### Computed degree of spin polarisation near the Fermi level, maximum atomic spin moment and density of states near the Fermi level of crystals that contain manganese

The following table covers 14 crystals that contain manganese and gives their degree of spin polarisation near the Fermi level, maximum atomic spin moment and density of states near the Fermi level as calculated with PBEsol in FLEUR. The formula alone sets the mean atomic mass, so this column is not a calculated result.

\begin{tabular}{lrrrrr}
\hline
crystal & structure & degree of spin polarisation (\%) & mean atomic mass (u) & max. spin moment of an atom (μB) & DOS within 0.2 eV of the Fermi level (states/eV per atom) \\
\hline
Mn2Al3Co & P4/mmm & 27.91 & 41.63 & 2.3 & 0.470 \\
MnAl2Co & P4/mmm & 64.21 & 41.96 & 1.6 & 0.649 \\
Mn2ZnS3 & Immm & 18.28 & 45.24 & 3.9 & 0.530 \\
Mn4CdS5 & R-3m & 17.95 & 49.25 & 3.9 & 0.466 \\
Mn3GaC & Pm-3m & 38.22 & 49.31 & 1.3 & 0.716 \\
MnFe2 & Fmmm & 42.85 & 55.54 & 2.1 & 1.186 \\
MnFe5Co2Ni2 & P4/mmm & 41.97 & 56.94 & 2.7 & 1.224 \\
Mn2CdCo & F-43m & 1.54 & 70.30 & 3.2 & 1.024 \\
LaMnSi & P4/nmm & 64.89 & 73.98 & 1.8 & 0.812 \\
MnRuAs & P-62m & 27.26 & 76.98 & 3.6 & 0.509 \\
Mn3Zn4Au & Cmmm & 47.88 & 77.91 & 2.9 & 0.625 \\
MnGaNiPt & F-43m & 29.10 & 94.61 & 3.5 & 0.619 \\
MnIr3 & P6\_3/mmc & 45.18 & 157.90 & 1.9 & 0.969 \\
MnFePt6 & P4/mmm & 2.21 & 160.16 & 3.6 & 0.806 \\
\hline
\end{tabular}

Crystals with a higher degree of spin polarisation near the Fermi level mostly have a smaller maximum atomic spin moment. Mn3Zn4Au and Mn3GaC go the other way. Mn3Zn4Au has the higher degree of spin polarisation near the Fermi level, 47.88 % against 38.22 %, and still its maximum atomic spin moment is larger, 2.9 μB against 1.3 μB.